## Density of states near the Fermi level, distance to the site's neighbours and change in volume per atom for a set of point defects in crystals that contain copper

For 8 point defects in crystals that contain copper we tabulate the density of states near the Fermi level, distance to the site's neighbours and change in volume per atom. These are computed results, obtained with r2SCAN using the unnamed plane-wave code.

```
crystal  crystal structure                      defect  DOS within 0.4 eV of the Fermi level (states/eV per atom)  mean distance to neighbours (Å)  change in volume (%)
KCu4S3              P4/mmm   Y-doped, cell of 32 atoms                                                       0.34                            3.560                −2.735
HfCu2P2              P-3m1  Ta-doped, cell of 30 atoms                                                       0.21                            2.612                −0.943
CuPt                  R-3m  Ag-doped, cell of 32 atoms                                                       0.46                            2.703                 0.384
Cu                     fcc  Ge-doped, cell of 27 atoms                                                       0.30                            2.558                 1.094
Cu3AsS4              I-42m  Sn-doped, cell of 32 atoms                                                       0.32                            2.413                 1.550
Ba2CuO3               Immm   F-doped, cell of 30 atoms                                                       0.10                            2.329                 1.656
Al2Cu               I4/mcm                    12.5% Cd                                                       0.31                            2.678                 4.147
CaCuO2              P4/mmm   S-doped, cell of 32 atoms                                                       0.18                            2.091                 4.588
```

There is a tendency, rather than a strict rule, for a higher density of states near the Fermi level to accompany a larger distance to the site's neighbours. The trend does not hold for Sn-doped Cu3AsS4 and Ta-doped HfCu2P2. Although the density of states near the Fermi level of Sn-doped Cu3AsS4 is higher (0.32 states/eV per atom against 0.21 states/eV per atom), its distance to the site's neighbours of 2.413 Å is smaller than the 2.612 Å of Ta-doped HfCu2P2. The highest density of states near the Fermi level in the table belongs to Ag-doped CuPt, at 0.46 states/eV per atom, and the lowest to F-doped Ba2CuO3, at 0.10 states/eV per atom.